## Calculated formation energy, density and mean nearest-neighbour distance of crystals that contain gallium

This table lists the formation energy, density and mean nearest-neighbour distance of 14 crystals that contain gallium. All values were calculated with PBEsol in VASP 6.6.1.

```
crystal	structure	formation energy (eV/atom)	density (g/cm³)	mean nearest-neighbour distance (Å)
Ga4Sn3Pb	I-42m	0.073	7.5	2.828
Ga2CdSe4	P1	-0.557	5.4	2.435
Ga5P4N	Imm2	-0.349	4.5	2.198
GaAlP2	Pmm2	-0.485	3.2	2.361
YAl4GaN6	Cm	-1.272	4.1	1.919
CaGa2	P6_3/mmc	-0.555	4.9	2.742
Ga4Ag	P-6m2	0.011	7.4	2.826
YSc2Ga2N5	Immm	-1.160	5.7	2.173
Ga4Ag	Ccce	0.022	7.1	2.614
GaIn3P4	Pmmm	0.178	5.6	2.701
Ga3CdPt2	Pn-3m	-0.433	10.7	2.616
Ga2In4Sb3As3	P3m1	-0.092	5.6	2.633
GaIn5As5P	Cm	-0.196	5.4	2.551
CaAl2Ga2	P-3m1	-0.178	3.5	2.682
```

GaIn3P4 has the highest formation energy in the table, at 0.178 eV/atom. The lowest formation energy belongs to YAl4GaN6, at -1.272 eV/atom. As a rule, the formation energy is higher where the mean nearest-neighbour distance is larger. This is a tendency, not a strict law.

CaGa2 and Ga4Ag (Ccce) are an example where the tendency fails: the mean nearest-neighbour distance of CaGa2 is larger (2.742 Å against 2.614 Å), and still its formation energy, -0.555 eV/atom, is lower than the 0.022 eV/atom found for Ga4Ag (Ccce). The 3 crystals that contain nitrogen have a mean formation energy of -0.927 eV/atom. The others have a mean of -0.201 eV/atom.